For 15 crystals that contain lead, the minimum direct gaps were calculated with revPBE using Quantum ESPRESSO, and the values are given below. Relaxation of the crystal structures was carried out earlier with PBEsol. The values of mean atomic mass were obtained from the formula, not from the calculations.

```
crystal            minimum direct gap (eV)  mean atomic mass (u)
Pb2TeSe (R-3m)                       0.565                   155
Pb6TeSe5 (P-6m2)                     0.893                   147
Pb2TeS (R-3m)                        0.611                   144
Pb3SeS2 (I4/mmm)                     0.348                   127
PbPTe3 (P2_1/c)                      0.681                   124
HfSnPb2O6 (P4mm)                     2.751                    81
Ba2WPbO6 (I4/m)                      2.083                    76
TiSnPb2O6 (P4mm)                     2.140                    68
ZrTiPb2O6 (Amm2)                     2.319                    65
ZrTiPb2O6 (Pmm2)                     2.395                    65
SrZr3Pb2O9 (Amm2)                    3.526                    61
CaZr3Pb2O9 (Amm2)                    3.497                    58
BaTi2PbO6 (P4mm)                     2.131                    54
SrTi2PbO6 (P4mm)                     2.156                    49
CaTi2PbO6 (P4mm)                     2.323                    44
```

Crystals with a larger minimum direct gap tend to have a lower mean atomic mass. An exception is found in HfSnPb2O6 and BaTi2PbO6: the minimum direct gap of HfSnPb2O6 is larger (2.751 eV against 2.131 eV), yet its mean atomic mass is higher (81 u against 54 u). The minimum direct gap ranges from 0.348 eV for Pb3SeS2 to 3.526 eV for SrZr3Pb2O9.